# A table of crystals that contain arsenic with their minimum direct gaps

For 20 crystals that contain arsenic, the table gives the minimum direct gaps. These are calculated values, obtained with r2SCAN in VASP 6.6.1. The atomic positions and cell shapes come from an earlier relaxation with PBEsol. The mean atomic mass is not a result of the calculations. It follows directly from the formula of each crystal.

| crystal | structure | mean atomic mass (u) | minimum direct gap (eV) |
|---|---|---|---|
| PtAs2 | Pa-3 | 115 | 1.200 |
| AlIn5As6 | P-4m2 | 88 | 0.450 |
| BaSrGa2As2 | Pm | 86 | 0.845 |
| AlGaIn2As4 | R3m | 78 | 0.362 |
| Ga4InAs5 | R3m | 77 | 0.441 |
| Al2Ga2In3As7 | R3m | 76 | 0.513 |
| Al5InSb4As2 | Cm | 74 | 0.899 |
| Al5In3Sb4As2P2 | Cm | 74 | 0.882 |
| GaAs | wurtzite | 72 | 0.969 |
| Al2Ga6As7P | P3m1 | 64 | 1.101 |
| Al3Ga4As6P | I-4m2 | 60 | 1.521 |
| Al5InAs6 | P3m1 | 58 | 1.596 |
| AlGa3As2P2 | Cm | 56 | 1.555 |
| Al3Ga2As4N | I-4m2 | 53 | 0.855 |
| AlAs | zinc blende | 51 | 2.599 |
| ScGaAsN | P3m1 | 51 | 1.695 |
| AlGa4AsP4 | Imm2 | 50 | 1.759 |
| Al2B3As5 | R3m | 46 | 0.915 |
| Al5InAs2P4 | Cm | 44 | 2.168 |
| AuAsP2O7 | C2 | 41 | 2.762 |

The minimum direct gap is largest for AuAsP2O7, at 2.762 eV, and smallest for AlGaIn2As4, at 0.362 eV. If we compare two crystals, the one with the higher mean atomic mass will in most cases have the smaller minimum direct gap. PtAs2 and Al3Ga2As4N go against the tendency. Although the mean atomic mass of PtAs2 is higher (115 u versus 53 u), its minimum direct gap is larger than that of Al3Ga2As4N (1.200 eV versus 0.855 eV). The 7 crystals that contain phosphorus have a mean minimum direct gap of 1.678 eV, the others one of 1.026 eV.